The table below lists the density, mean nearest-neighbour distance and formation energy of 14 crystals of space group P2/c, calculated with PET-OMat-S in UPET. Mean atomic masses were obtained from the formulas, not from the calculations.

```
crystal,mean atomic mass (u),density (g/cm³),mean nearest-neighbour distance (Å),formation energy (eV/atom)
Ti2Si3Ge,42.1,4.772,2.5663,-0.506
GaSn2Pb2,144.3,8.384,2.9906,0.021
SrCaN,47.2,2.739,2.4764,-0.684
TiSiGe,49.5,5.427,2.5677,-0.473
CuAuPd,122.3,13.345,2.6662,-0.062
FeCo,57.4,8.374,2.4434,0.000
GeSn,95.7,6.641,2.7678,0.153
Si4SnC,40.5,3.693,2.0614,0.259
Ti2TaGe3,82.4,8.098,2.6677,-0.255
SiGe,50.4,4.804,2.5147,0.320
HfTiSi4,56.4,6.153,2.5689,-0.496
MnMoN,55.0,8.230,2.0027,-0.237
ScAlIn2N4,44.7,6.444,2.1703,-0.572
SrMgZnN2,41.1,4.785,2.2593,-0.535
```

On the whole, the density follows the mean atomic mass, with a higher mean atomic mass usually accompanied by a higher density. Compared with SrMgZnN2, SrCaN has the higher mean atomic mass (47.2 u against 41.1 u), but its density, 2.739 g/cm³, is lower than the 4.785 g/cm³ of SrMgZnN2. The lower density of SrCaN comes from its volume per atom, 28.642 Å³ compared with 14.251 Å³ for SrMgZnN2. This outweighs its heavier atoms. SiGe and ScAlIn2N4 also depart from the tendency. The mean atomic mass of SiGe is higher (50.4 u versus 44.7 u), but its density of 4.804 g/cm³ is lower than the 6.444 g/cm³ of ScAlIn2N4. Why is SiGe less dense than ScAlIn2N4 despite heavier atoms? Each atom of SiGe takes up 17.407 Å³, against 11.520 Å³ in ScAlIn2N4, and that accounts for the difference. Among these crystals, the highest density belongs to CuAuPd, at 13.345 g/cm³, and the lowest to SrCaN, at 2.739 g/cm³.